### Calculated ionisation energy and minimum direct gap of films with (100) faces

The ionisation energy and minimum direct gap shown here for 13 films with (100) faces come from r2SCAN calculations run in GPAW.

| crystal | crystal structure | film | ionisation energy (eV) | minimum direct gap (eV) |
|---|---|---|---|---|
| Pb5SeS4(100) | C2/m | 18.5 Å | 4.670 | 0.84 |
| SnPbTeSe(100) | P4/nmm | 4.4 Å | 4.800 | 1.45 |
| Pb2SeS(100) | Pmn2_1 | 4.3 Å | 4.985 | 2.01 |
| Al2InSb3(100) | Imm2 | 8.9 Å | 5.029 | 1.23 |
| Ge(100) | P4_32_12 | 14.8 Å, H-capped | 5.043 | 1.24 |
| InCl(100) | Cmcm | 8.6 Å | 5.267 | 1.95 |
| ZnCdHgTe3(100) | Imm2 | 9.0 Å | 5.319 | 1.47 |
| AlGa2As3(100) | Imm2 | 8.0 Å | 5.396 | 1.61 |
| Sr2HfSnO6(100) | I4/m | 5.7 Å | 5.627 | 3.66 |
| ZnCd2SeS2(100) | I-4m2 | 6.1 Å | 5.830 | 1.92 |
| Cd3Se2S(100) | Imm2 | 8.6 Å | 6.077 | 1.86 |
| CdHgS2(100) | Pmn2_1 | 4.2 Å | 6.140 | 2.20 |
| PbHBrO(100) | Pnma | 10.9 Å | 6.807 | 3.42 |

PbHBrO(100) comes out on top for ionisation energy with 6.807 eV, while Pb5SeS4(100) sits at the bottom with 4.670 eV. Crystals with a higher ionisation energy tend to have a larger minimum direct gap as well. ZnCdHgTe3(100) and Pb2SeS(100) go against the trend. With 5.319 eV against 4.985 eV, ZnCdHgTe3(100) has the higher ionisation energy, yet its minimum direct gap of 1.47 eV is smaller than the 2.01 eV of Pb2SeS(100). Al2InSb3(100) breaks the pattern too when set against SnPbTeSe(100). Its ionisation energy is higher (5.029 eV compared with 4.800 eV), but the minimum direct gap of Al2InSb3(100) (1.23 eV) is smaller than that of SnPbTeSe(100) (1.45 eV). For the 4 crystals that contain cadmium, the mean ionisation energy comes to 5.841 eV. The remaining crystals average 5.292 eV.